Mean nearest-neighbour distance and density of crystals of space group Immm that contain sulfur

Let's look at 10 crystals of space group Immm that contain sulfur. We use VASP 6.6.1 with PBEsol to calculate their mean nearest-neighbour distance and density, and the table sums them up.

| crystal | mean nearest-neighbour distance (Å) | density (g/cm³) |
|---|---|---|
| SnPb2Se2S | 2.954 | 7.5 |
| SnPb2S3 | 2.902 | 7.0 |
| Rb2PtS2 | 2.756 | 5.6 |
| NiAsS | 2.258 | 5.5 |
| Zr2HfS6 | 2.661 | 5.2 |
| Ge3SeS2 | 2.678 | 5.0 |
| Zr2SN2 | 2.236 | 4.8 |
| Sr2CuS2O | 2.347 | 4.5 |
| Mg6SnTe3S4 | 2.659 | 4.2 |
| Mg3Zn2S5 | 2.530 | 3.6 |

When the mean nearest-neighbour distance goes up, the density mostly goes up with it. One exception shows up with Mg6SnTe3S4 and NiAsS: Mg6SnTe3S4 has the larger mean nearest-neighbour distance (2.659 Å against 2.258 Å), and still its density is lower, 4.2 g/cm³ against 5.5 g/cm³. Mg3Zn2S5 and Zr2SN2 break the pattern too: Mg3Zn2S5 has the larger mean nearest-neighbour distance (2.530 Å against 2.236 Å), yet its density is lower, 3.6 g/cm³ against 4.8 g/cm³. Of all these crystals, Zr2SN2 shows the smallest mean nearest-neighbour distance at 2.236 Å, while SnPb2Se2S reaches 2.954 Å, the largest mean nearest-neighbour distance here.